Maximum shift of a host atom and defect formation energy of point defects in crystals that contain silicon

I ran 13 point defects in crystals that contain silicon through MACE at the MACE-MPA-0 level. The table gives their maximum shift of a host atom and defect formation energy.

```
crystal	crystal structure	defect	max. shift of a host atom (Å)	defect formation energy (eV)
Co3NiSi8	Cmmm	Co vacancy (site 1 of 2), cell of 23 atoms	0.08	2.977
SiSnC2	P-4m2	Sn vacancy, cell of 31 atoms	0.15	2.373
SiGeSn2	R3m	Sn-on-Si antisite, cell of 28 atoms	0.17	0.011
Si7Sn	P-43m	Si-on-Sn antisite, cell of 64 atoms	0.18	-0.720
LaFeSi	P4/nmm	Fe interstitial, cell of 25 atoms	0.23	1.628
TaSiC2	P3m1	C-on-Si antisite (site 1 of 2), +1.5% biaxial strain in the (0001) plane, cell of 32 atoms	0.24	4.647
Rh3Si2	P-3m1	O interstitial, cell of 31 atoms	0.37	1.303
TiSiO4	P-6m2	O vacancy (next to 2 Si), cell of 35 atoms	0.41	5.489
Si4Ge	C2	O interstitial, cell of 31 atoms	0.44	-2.568
NiSi3P4	I-42m	Ni-on-P antisite, cell of 32 atoms	0.55	0.913
YTaSi2O8	I-4m2	Si vacancy (site 1 of 2), cell of 35 atoms	0.60	11.306
Si5Ge6Sn	Cm	Ge vacancy (site 4 of 6), cell of 35 atoms	2.08	1.872
ZrTiSi4	Amm2	Zr interstitial, cell of 31 atoms	4.00	3.642
```

I looked for a relation between maximum shift of a host atom and defect formation energy. In this table there isn't a clear one.

The defects are neutral. Their energies are for atoms exchanged with the pure elements.